Listed here are 9 crystals that contain caesium together with their volume per atom, band gap on the k-point mesh and formation energy. The calculations used PBE+U as implemented in VASP 6.6.1. A gap below 0.1 eV counts as zero. Unlike the other columns, the mean atomic mass needs no calculation beyond the formula.

<table>
<tr><th>crystal</th><th>structure</th><th>volume per atom (Å³)</th><th>mean atomic mass (u)</th><th>gap on the k-point mesh (eV)</th><th>formation energy (eV/atom)</th></tr>
<tr><td>Cs3RbFe2O5</td><td>C2/c</td><td>23.1</td><td>61.44</td><td>2.6</td><td>-1.660</td></tr>
<tr><td>CsRbCr2F8</td><td>Pmmn</td><td>16.5</td><td>39.53</td><td>3.3</td><td>-3.104</td></tr>
<tr><td>CsMnW2O8</td><td>P-1</td><td>20.3</td><td>56.96</td><td>1.9</td><td>-2.147</td></tr>
<tr><td>Cs2InNiF6</td><td>Fm-3m</td><td>17.6</td><td>55.33</td><td>0.0</td><td>-2.609</td></tr>
<tr><td>CsRb2EuBi4</td><td>Cmcm</td><td>45.7</td><td>161.47</td><td>0.0</td><td>-0.311</td></tr>
<tr><td>CsZrCoF7</td><td>Cmcm</td><td>15.7</td><td>41.61</td><td>3.2</td><td>-3.390</td></tr>
<tr><td>Cs2EuAs5</td><td>Cmc2_1</td><td>34.0</td><td>99.05</td><td>0.0</td><td>-0.476</td></tr>
<tr><td>CsCoAsO4</td><td>Pna2_1</td><td>19.0</td><td>47.25</td><td>2.6</td><td>-1.828</td></tr>
<tr><td>Cs5Mn2FeO6</td><td>I-42d</td><td>24.4</td><td>66.16</td><td>1.1</td><td>-1.601</td></tr>
</table>

As a rule, the entries with a higher mean atomic mass are those with a smaller band gap on the k-point mesh. Compare Cs3RbFe2O5 with Cs2InNiF6. Cs3RbFe2O5 has the higher mean atomic mass, 61.44 u against 55.33 u, and still its band gap on the k-point mesh of 2.6 eV is larger than the 0.0 eV of Cs2InNiF6.